## Table of formation energy, elastic constant C44 and elastic constant C13 for crystals that contain tellurium

The table lists formation energy, elastic constant C44 and elastic constant C13 for 6 crystals that contain tellurium, calculated with MACE-MPA-0 in MACE.

| crystal | structure | formation energy (eV/atom) | C44 (GPa) | C13 (GPa) |
|---|---|---|---|---|
| Au4TeSe5 | I4/m | 0.0435 | 16 | 53.94 |
| Mg5TeS4 | R-3m | -1.2600 | 39 | 37.47 |
| LaGdTeO2 | P3m1 | -3.0086 | 52 | 61.34 |
| Zn6Te5O | P31m | -0.6064 | 17 | 28.34 |
| CdHgTeSe | I-4m2 | -0.3667 | 20 | 31.24 |
| HgPt2Te3 | P-3m1 | -0.3698 | 3 | 36.49 |

The formation energy is highest for Au4TeSe5 at 0.0435 eV/atom and lowest for LaGdTeO2 at -3.0086 eV/atom. A higher elastic constant C44 tends to go with a lower formation energy in this set. The trend breaks for Au4TeSe5 and HgPt2Te3. Although the elastic constant C44 of Au4TeSe5 is higher, at 16 GPa against 3 GPa, its formation energy of 0.0435 eV/atom is higher than the -0.3698 eV/atom of HgPt2Te3.